**Calculated surface energy, electron affinity, ionisation energy and band gap for films that contain palladium**

For 16 films that contain palladium we calculated the surface energy, electron affinity, ionisation energy and band gap with PBE in GPAW, and the table collects those values.

\begin{tabular}{lrrrrrr}
\hline
crystal & crystal structure & film & surface energy (J/m²) & electron affinity (eV) & ionisation energy (eV) & band gap (eV) \\
\hline
ScTaPd2Sn2(11-20) & R3m & 4.5 Å & 1.4 & 3.92 & 4.144 & 0.225 \\
TiPdSi2(010) & Pmc2\_1 & 4.8 Å & 1.2 & 4.45 & 4.683 & 0.235 \\
CdPdO2(110) & Pmna & 3.5 Å & 0.8 & 4.83 & 5.474 & 0.643 \\
PdPtS2(100) & P2/m & 9.2 Å & 0.6 & 5.23 & 5.390 & 0.160 \\
BePdF6(11-20) & R-3 & 4.8 Å & 0.5 & 8.66 & 9.348 & 0.686 \\
PdSeS(100) & Pca2\_1 & 8.8 Å & 0.4 & 4.58 & 5.249 & 0.674 \\
Pd2TeSe3(100) & P2\_1 & 18.2 Å & 0.4 & 4.27 & 4.729 & 0.463 \\
PdTeSe(11-20) & P3m1 & 3.9 Å & 0.4 & 4.06 & 4.478 & 0.416 \\
K2PdC2(11-20) & P-3m1 & 10.4 Å & 0.3 & 1.47 & 2.626 & 1.153 \\
K2PdAs2(100) & Cmcm & 13.2 Å & 0.3 & 2.31 & 2.557 & 0.248 \\
Cs2PdC2(11-20) & P-3m1 & 8.6 Å & 0.3 & 1.62 & 2.397 & 0.775 \\
Rb2PdC2(11-20) & P-3m1 & 5.5 Å & 0.2 & 0.71 & 1.546 & 0.833 \\
PdTe2(001) & Pa-3 & 6.6 Å & 0.2 & 4.70 & 4.872 & 0.176 \\
Li2PdH4(101) & I4/mmm & 7.4 Å & 0.2 & 3.53 & 5.546 & 2.016 \\
Cs2PdI6(100) & I4/mmm & 4.6 Å & 0.1 & 4.78 & 5.709 & 0.931 \\
K2PdCl6(111) & Fm-3m & 17.2 Å & 0.1 & 5.60 & 6.851 & 1.248 \\
\hline
\end{tabular}

There's a tendency here. Where the ionisation energy is higher, the electron affinity is usually larger as well. Not every crystal fits, though. Li2PdH4(101) has an ionisation energy of 5.546 eV against 4.683 eV for TiPdSi2(010), but its electron affinity, at 3.53 eV, is smaller than the 4.45 eV of TiPdSi2(010).

Among these crystals, BePdF6(11-20) has the highest ionisation energy, 9.348 eV, while Rb2PdC2(11-20) has the lowest, 1.546 eV. Take the 3 crystals that contain carbon. Their mean ionisation energy is 2.190 eV. For the remaining crystals it's 5.310 eV.